# Computed density of states near the Fermi level, degree of spin polarisation near the Fermi level and net spin moment per atom of crystals of space group R3

The table lists the density of states near the Fermi level, degree of spin polarisation near the Fermi level and net spin moment per atom of 17 crystals of space group R3, calculated with PBE in CP2K. Before the present calculations, each structure was relaxed with PBEsol.

```
crystal,DOS within 0.2 eV of the Fermi level (states/eV per atom),degree of spin polarisation (%),net moment per atom (μB)
NbMn2RuO6,0.36,100,0.900
Sc2NiBiO6,0.40,99,0.100
Al2RuBiO6,0.42,96,0.100
Fe3PdIr3,1.06,16,1.257
CrCo3Si4,0.77,19,0.193
Mn3FeSi4,0.65,57,0.366
TiFe2BiO6,0.71,21,0.012
Mn2FeAuO6,0.31,100,0.100
FeCo3Si4,0.57,61,0.118
MnFeSb2O6,0.32,100,0.100
Co3MoGe4,0.76,14,0.187
NbVMn2O6,0.45,99,1.199
Mn3MoGe4,0.55,14,0.842
Sc2FeRuO6,0.49,66,0.397
Fe3RuSn4,0.92,63,0.641
TiMn2BiO6,0.40,100,0.100
MnCr3Si4,0.72,10,0.488
```

The density of states near the Fermi level mostly decreases as the degree of spin polarisation near the Fermi level increases, with some exceptions. The tendency does not hold for Fe3RuSn4 and Mn3MoGe4. Although Fe3RuSn4 has a higher degree of spin polarisation near the Fermi level (63 % against 14 %), its density of states near the Fermi level is higher (0.92 states/eV per atom against 0.55 states/eV per atom). Averaged over the 9 crystals that contain oxygen, the degree of spin polarisation near the Fermi level is 87 %. For the rest of the table the mean is 32 %.